Comparing band gaps in crystals of three elements

The table below collects the band gaps for 12 crystals of three elements, computed with PBE+D3(BJ) in Quantum ESPRESSO 7.5. The mean atomic mass column isn't a calculated result, since it simply follows from the formula.

```
crystal    structure  mean atomic mass (u)  band gap (eV)
CuTe2Cl       P2_1/c                    89            0.5
Sb4Te3Se3         Pm                   111            0.3
AlP3N4          Pmm2                    22            0.0
InCuO2          P4mm                    53            0.0
GaCuTe2        I-42d                    97            0.4
CdPb2I6         P3m1                   143            1.9
ZnPb2I6         P3m1                   138            1.4
B5SbN6         P-6m2                    22            0.0
AlB2P3         P-3m1                    24            0.0
Sn4Se3S5        P3m1                    73            0.9
HgPb2I6         P3m1                   153            1.2
Cu3AgO8         Amm2                    36            0.0
```

For ZnPb2I6 1.4 eV, CdPb2I6 1.9 eV, HgPb2I6 1.2 eV, where one element steps down a group, the band gap does not rise or fall consistently from one crystal to the next. There's a trend here: go to a higher mean atomic mass and the band gap tends to be larger too. Take Sb4Te3Se3 and Sn4Se3S5, though. The mean atomic mass of Sb4Te3Se3 is higher, 111 u to 73 u, but its band gap, at 0.3 eV, is smaller than the 0.9 eV of Sn4Se3S5. The 3 crystals that contain lead have a mean band gap of 1.5 eV, and the rest a mean of 0.2 eV.